**A table of crystals of space group R3m and their longitudinal speed of sound, elastic constant C13 and minimum direct gap**

For a first look at crystals of space group R3m, the table shows the longitudinal speed of sound, elastic constant C13 and minimum direct gap of 8 of them, as calculated with PBEsol in VASP 6.6.1.

| crystal | longitudinal speed of sound (km/s) | C13 (GPa) | minimum direct gap (eV) |
|---|---|---|---|
| Mg2AsI | 3.313 | 9.7 | 0.7 |
| PtSn3SeS7 | 3.913 | 21.7 | 0.7 |
| NaAsTeSe | 3.712 | 22.9 | 1.2 |
| AlGa4Sb5 | 4.198 | 26.3 | 0.2 |
| In4AsP3 | 4.584 | 36.2 | 0.2 |
| AlHgAsSe | 3.898 | 40.5 | 0.2 |
| MgScGaO4 | 7.777 | 117.2 | 3.3 |
| ZrSiGe4N8 | 7.963 | 127.5 | 1.8 |

As a general tendency, the longitudinal speed of sound is higher where the elastic constant C13 is higher. The trend is not followed by AlHgAsSe and AlGa4Sb5. The elastic constant C13 of AlHgAsSe is higher (40.5 GPa, against 26.3 GPa for AlGa4Sb5), while the longitudinal speed of sound of AlHgAsSe, at 3.898 km/s, is lower than the 4.198 km/s of AlGa4Sb5.